## Elastic constant C33 and density of states near the Fermi level for a set of crystals that contain zirconium

We report here the elastic constant C33 and density of states near the Fermi level of 11 crystals that contain zirconium, each calculated with PBEsol in the unnamed plane-wave code.

```
crystal    structure  C33 (GPa)  DOS within 0.2 eV of the Fermi level (states/eV per atom)
ZrHf2CN2        P3m1        461                                                       0.27
ZrHf3N4       P4/mmm        608                                                       0.30
Zr2W3N5        P-6m2        641                                                       0.30
ZrNbMoC2         R3m        424                                                       0.30
Zr4AlSiN2      P-6m2        269                                                       0.39
ZrPdSi         P-62m        252                                                       0.44
ZrTa2SiC4       P3m1        250                                                       0.60
ZrAlCuAg        P4mm        147                                                       0.63
Zr3CN            R-3        349                                                       0.73
ZrTi3Ge2        I4mm        283                                                       0.93
ZrTaCu          I4mm        235                                                       0.94
```

With few exceptions, the density of states near the Fermi level is lower where the elastic constant C33 is higher. One departure from this trend involves Zr3CN and ZrPdSi: although the elastic constant C33 of Zr3CN is higher (349 GPa versus 252 GPa), its density of states near the Fermi level, 0.73 states/eV per atom, is higher than that of ZrPdSi, 0.44 states/eV per atom. Among the crystals listed, the highest density of states near the Fermi level is found for ZrTaCu, at 0.94 states/eV per atom, while ZrHf2CN2 has the lowest, at 0.27 states/eV per atom. Of the crystals in the table, 5 contain nitrogen. Their mean density of states near the Fermi level is 0.40 states/eV per atom, whereas that of the others is 0.64 states/eV per atom.